## Calculated density and elastic constant C13 of crystals of space group R3m

MACE-MPA-0 calculations performed in MACE provide the density and elastic constant C13 of the 16 crystals of space group R3m collected here.

<table>
<tr><th>crystal</th><th>density (g/cm³)</th><th>C13 (GPa)</th></tr>
<tr><td>CdSnO3</td><td>6.660</td><td>97</td></tr>
<tr><td>YSc2Al2P5</td><td>3.496</td><td>58</td></tr>
<tr><td>Li3Ag2BrCl4</td><td>3.056</td><td>18</td></tr>
<tr><td>YSc2Al2As5</td><td>4.905</td><td>54</td></tr>
<tr><td>Ta3Co7Mo3</td><td>12.155</td><td>154</td></tr>
<tr><td>TaNb3CO3</td><td>9.642</td><td>187</td></tr>
<tr><td>Al3Ga2Sb4As</td><td>4.559</td><td>29</td></tr>
<tr><td>MgZn2Cd2O5</td><td>5.418</td><td>73</td></tr>
<tr><td>Li2AlAuAs2</td><td>5.700</td><td>39</td></tr>
<tr><td>ZnSnSeS</td><td>4.306</td><td>15</td></tr>
<tr><td>YSc2Al2Sb5</td><td>5.436</td><td>44</td></tr>
<tr><td>SrSnO2</td><td>5.161</td><td>38</td></tr>
<tr><td>Al4GaBiAs4</td><td>4.587</td><td>44</td></tr>
<tr><td>TaNbSiC</td><td>9.136</td><td>137</td></tr>
<tr><td>Al2GaIn4Sb7</td><td>5.103</td><td>25</td></tr>
<tr><td>Ge4SeS7</td><td>4.050</td><td>34</td></tr>
</table>

The highest elastic constant C13 in the table belongs to TaNb3CO3 (187 GPa), the lowest elastic constant C13 to ZnSnSeS (15 GPa). Density and elastic constant C13 are positively correlated in this set: crystals whose density is higher mostly have a higher elastic constant C13. The trend does not hold for Al2GaIn4Sb7 and YSc2Al2P5. Although the density of Al2GaIn4Sb7, 5.103 g/cm³, is higher than that of YSc2Al2P5, 3.496 g/cm³, the elastic constant C13 of Al2GaIn4Sb7 (25 GPa) is lower than that of YSc2Al2P5 (58 GPa). The mean elastic constant C13 is 159 GPa for the 3 crystals that contain tantalum and 44 GPa for all other crystals in the table.